Here we compare 14 crystals that contain oxygen by their mean nearest-neighbour distance, shear modulus and transverse speed of sound. Every value comes from a MACE-MPA-0 calculation in MACE.

```
crystal,structure,mean nearest-neighbour distance (Å),shear modulus (GPa),transverse speed of sound (km/s)
BaSrHfTiO6,Pmmm,2.182,98.01,3.829
MgHfO3,Pnma,2.068,93.66,3.595
NbFeO4,Cmmm,2.010,85.91,4.104
BaSrZr2O6,Pmm2,2.243,73.69,3.653
CoNi2TeO6,R3,1.992,68.10,3.351
LiSn2BiO6,R3,2.114,53.35,2.754
SrHfSi3O9,P-6c2,1.742,52.21,3.532
ZnIn4CuO8,F-43m,2.098,50.37,2.799
MgZnSnO4,Pmc2_1,1.986,47.27,2.952
Li4CoCuO4,P2/m,2.001,46.99,3.587
Zn2PdPtO4,R-3m,1.982,42.91,2.241
Zn5CoO6,Cm,1.999,39.75,2.717
Ni2CuTeO6,R3,1.992,34.45,2.356
ZnAg2SnO4,C2/m,2.108,34.26,2.249
```

Where the shear modulus is higher, the transverse speed of sound tends to be higher too. With a shear modulus of 53.35 GPa, LiSn2BiO6 outranks Li4CoCuO4 at 46.99 GPa. Its transverse speed of sound, however, comes out lower: 2.754 km/s for LiSn2BiO6 against 3.587 km/s for Li4CoCuO4. The highest shear modulus belongs to BaSrHfTiO6 (98.01 GPa) and the lowest to ZnAg2SnO4 (34.26 GPa). On average, the shear modulus comes to 81.29 GPa for the 3 crystals that contain hafnium and to 52.46 GPa for the rest. Such calculations cannot tell whether all of these crystals can be made. A few of them exist only on paper.